Here we have 12 crystals that contain germanium, and for each of them the elastic constant C11 and elastic constant C12 as calculated with MACE-MPA-0. The calculations were run in MACE 0.3.16.

<table>
<tr><th>crystal</th><th>structure</th><th>C11 (GPa)</th><th>C12 (GPa)</th></tr>
<tr><td>WSiGe</td><td>P3_212</td><td>457</td><td>140.52</td></tr>
<tr><td>Ru3Ge</td><td>P6_3/mmc</td><td>364</td><td>233.34</td></tr>
<tr><td>Ge3N4</td><td>P31c</td><td>271</td><td>108.46</td></tr>
<tr><td>ThGeO4</td><td>I4_1/amd</td><td>244</td><td>58.34</td></tr>
<tr><td>Zn2Cd2GeSn3O12</td><td>R3</td><td>238</td><td>117.51</td></tr>
<tr><td>Pt4GePb</td><td>P-6m2</td><td>182</td><td>206.67</td></tr>
<tr><td>Pd2IrRuGe2</td><td>P4/nmm</td><td>165</td><td>109.03</td></tr>
<tr><td>Si3Ge</td><td>R-3m</td><td>151</td><td>50.13</td></tr>
<tr><td>Si2GeC</td><td>I-42d</td><td>149</td><td>102.83</td></tr>
<tr><td>LiZnGe</td><td>P6_3mc</td><td>103</td><td>49.82</td></tr>
<tr><td>Zn2Ge</td><td>antifluorite</td><td>62</td><td>59.68</td></tr>
<tr><td>Ga2Ge</td><td>I4/mcm</td><td>61</td><td>47.12</td></tr>
</table>

There is a tendency here: where the elastic constant C12 is higher, the elastic constant C11 is mostly higher as well. One exception is Pt4GePb compared with Ge3N4. Although the elastic constant C12 of Pt4GePb is higher, at 206.67 GPa against 108.46 GPa, its elastic constant C11 of 182 GPa is lower than the 271 GPa of Ge3N4. Likewise, when we compare Pd2IrRuGe2 with ThGeO4, Pd2IrRuGe2 has the higher elastic constant C12 of the two, at 109.03 GPa versus 58.34 GPa, whereas its elastic constant C11, 165 GPa, is lower than that of ThGeO4, which is 244 GPa. The elastic constant C11 spans from 61 GPa for Ga2Ge up to 457 GPa for WSiGe.